What follows is a table of minimum direct gap and volume per atom for 12 crystals of four elements, computed with PBEsol in Quantum ESPRESSO. The mean atomic mass is not a result of the calculations. It follows directly from the formula.

```
crystal,structure,mean atomic mass (u),minimum direct gap (eV),volume per atom (Å³)
Ba2SrTi3O9,P4mm,43.32,2.2,12.4
KInH2O2,C2,31.32,0.2,13.8
CaTi2GeO6,Fm-3m,30.44,2.0,11.3
MgZnPI,Pmm2,61.89,2.0,27.3
La2ScAlSe6,P4/mmm,82.36,0.6,24.4
Zn3Pb3Te5S,P3m1,123.98,1.3,33.7
ZnCd2Te2Se,Imm2,104.06,0.5,30.1
Ba2IClF2,P4mm,79.17,4.3,26.4
BaCaAsI,Pmm2,94.81,0.9,46.2
NbGaPb2O6,Amm2,67.30,2.0,12.7
SrPb3Se2S2,R-3m,116.41,0.7,27.4
ZnPbSeS,P3m1,95.90,1.5,26.8
```

As a rough guide, the crystals whose volume per atom is larger are mostly also the ones whose mean atomic mass is higher. The tendency does not hold for MgZnPI and La2ScAlSe6. Although MgZnPI has a larger volume per atom (27.3 Å³ against 24.4 Å³), its mean atomic mass (61.89 u) is lower than that of La2ScAlSe6 (82.36 u). With a volume per atom of 27.3 Å³, MgZnPI is very close to SrPb3Se2S2 at 27.4 Å³. Even so, the mean atomic mass of MgZnPI is 61.89 u, clearly apart from the 116.41 u of SrPb3Se2S2. If you separate out the 4 crystals that contain oxygen, their mean volume per atom is 12.6 Å³, compared with 30.3 Å³ for the rest. The volume per atom is largest for BaCaAsI (46.2 Å³) and smallest for CaTi2GeO6 (11.3 Å³).